For 18 point defects in crystals that contain gallium, change in volume per atom and distance to the site's neighbours as calculated with PBE+D3(BJ) using the unnamed code.

\begin{tabular}{lrrrr}
\hline
crystal & crystal structure & defect & change in volume (\%) & mean distance to neighbours (Å) \\
\hline
Ga3InTeSe3 & P3m1 & P-doped, −0.75\% biaxial strain in the (0001) plane, cell of 32 atoms & -2.285 & 2.319 \\
Ga2Tl2Se3S & P3m1 & 16.7\% P & -1.662 & 2.332 \\
GaCuS2 & Pmn2\_1 & As-doped, cell of 32 atoms & 0.762 & 2.381 \\
GaTlTeSe & P-6m2 & As-doped, cell of 32 atoms & -2.050 & 2.462 \\
GaIn3Se2S2 & P3m1 & P-doped, cell of 32 atoms & -0.840 & 2.510 \\
GaIn3Te2Se2 & P3m1 & 16.7\% Si & -2.572 & 2.576 \\
Ga3TlGe4Te4 & Cm & Zn-doped, cell of 24 atoms & -1.302 & 2.593 \\
Ga4Te3Se & P-3m1 & Sb-doped, cell of 48 atoms & -0.921 & 2.608 \\
Ga3InS4 & P3m1 & 25\% Cl & -0.020 & 2.616 \\
GaIn3S4 & P3m1 & Hg-doped, cell of 32 atoms & -1.121 & 2.622 \\
Ga2In2Se3S & P3m1 & Cd-doped, cell of 32 atoms & 0.240 & 2.655 \\
Ga2In2TeSe3 & P3m1 & Cd-doped, cell of 32 atoms & -0.059 & 2.677 \\
Ga3InSe4 & P2\_1/m & Sn-doped, cell of 32 atoms & 0.482 & 2.697 \\
Ga2TeSe & P3m1 & Br-doped, cell of 48 atoms & 0.489 & 2.724 \\
Ga3InTe2Se2 & P3m1 & 25\% Sn & 0.468 & 2.724 \\
GaIn3Se4 & P3m1 & Sn-doped, cell of 32 atoms & 1.735 & 2.765 \\
Ga4TeSe3 & P3m1 & Br-doped, +2.4\% biaxial strain in the (0001) plane, cell of 32 atoms & 0.700 & 2.766 \\
GaIn3Se3S & P3m1 & Sb-doped, cell of 32 atoms & 0.896 & 2.824 \\
\hline
\end{tabular}

Mostly, a crystal with a larger distance to the site's neighbours also has a larger change in volume per atom. Against the trend, Hg-doped GaIn3S4 has a larger distance to the site's neighbours than As-doped GaCuS2, 2.622 Å against 2.381 Å, while its change in volume per atom of -1.121 % is smaller than the 0.762 % of As-doped GaCuS2. 3 crystals contain thallium. Their mean distance to the site's neighbours is 2.462 Å, that of the others 2.631 Å. Sb-doped GaIn3Se3S has the largest distance to the site's neighbours (2.824 Å), and P-doped Ga3InTeSe3 has the smallest distance to the site's neighbours (2.319 Å).